UPET was used with PET-OMat-S to calculate the distance to the site's neighbours and change in volume per atom of the 9 point defects in crystals that contain lead tabulated below.

| crystal | crystal structure | defect | mean distance to neighbours (Å) | change in volume (%) |
|---|---|---|---|---|
| SnPb4S5 | I4/mmm | 12.5% Bi | 2.9487 | -0.08 |
| SnPbTe2 | R-3m | 25% Sb | 3.1811 | -1.72 |
| PbSe | rock salt | Bi-doped, cell of 32 atoms | 3.0304 | -0.09 |
| Al2PbS4 | Cccm | Zn-doped, cell of 28 atoms | 2.3714 | 0.47 |
| Ac2ZnPb | Heusler | La-doped, cell of 32 atoms | 3.4629 | -0.64 |
| Ba2TiPbO6 | Fm-3m | In-doped, cell of 40 atoms | 2.2033 | -0.41 |
| Na6PbO5 | I4mm | 5.56% Cd | 2.2255 | 1.63 |
| PbSnS2 | R-3m | P-doped, cell of 28 atoms | 2.8773 | -0.54 |
| MgGePb2N4 | I-4 | Ag-doped, cell of 32 atoms | 2.2623 | 0.96 |

Na6PbO5 with 5.56% Cd has the largest change in volume per atom of all entries, at 1.63 %. At the other end is SnPbTe2 with 25% Sb, with -1.72 %. In most cases, the entries with a larger distance to the site's neighbours are those with a smaller change in volume per atom. One counter-example is Zn-doped Al2PbS4, whose distance to the site's neighbours of 2.3714 Å is larger than the 2.2033 Å of In-doped Ba2TiPbO6. Even so, its change in volume per atom is larger, at 0.47 % compared with -0.41 %.